Calculations with VASP at the r2SCAN level furnish the maximum zone-centre phonon frequency without LO shift and lattice parameter c of the 14 crystals with the rutile structure collected in the following table. The mean atomic mass requires no calculation, being determined by the composition.

| crystal | max. phonon at Γ, no LO shift (cm⁻¹) | c (Å) | mean atomic mass (u) |
|---|---|---|---|
| PbO2 | 638 | 3.4131 | 79.7 |
| GeO2 | 853 | 2.8782 | 34.9 |
| NiF2 | 533 | 3.0627 | 32.2 |
| WO2 | 722 | 2.6840 | 71.9 |
| CaBr2 | 209 | 4.3666 | 66.6 |
| PdF2 | 423 | 3.5699 | 48.1 |
| SrBr2 | 146 | 4.6705 | 82.5 |
| SnO2 | 765 | 3.2079 | 50.2 |
| SnBr2 | 146 | 4.4137 | 92.8 |
| MoO2 | 605 | 3.1953 | 42.6 |
| K2O | 277 | 4.2138 | 31.4 |
| IrO2 | 753 | 3.1783 | 74.7 |
| RuO2 | 711 | 3.1122 | 44.4 |
| SiSe2 | 438 | 3.5049 | 62.0 |

Of the crystals in the table, SrBr2 has the largest lattice parameter c, at 4.6705 Å, and WO2 the smallest, at 2.6840 Å. A higher maximum zone-centre phonon frequency without LO shift tends to go with a smaller lattice parameter c in this table. Compare SnO2 with NiF2: the maximum zone-centre phonon frequency without LO shift is higher for SnO2 (765 cm⁻¹, against 533 cm⁻¹), whereas the lattice parameter c is larger (3.2079 Å, against 3.0627 Å).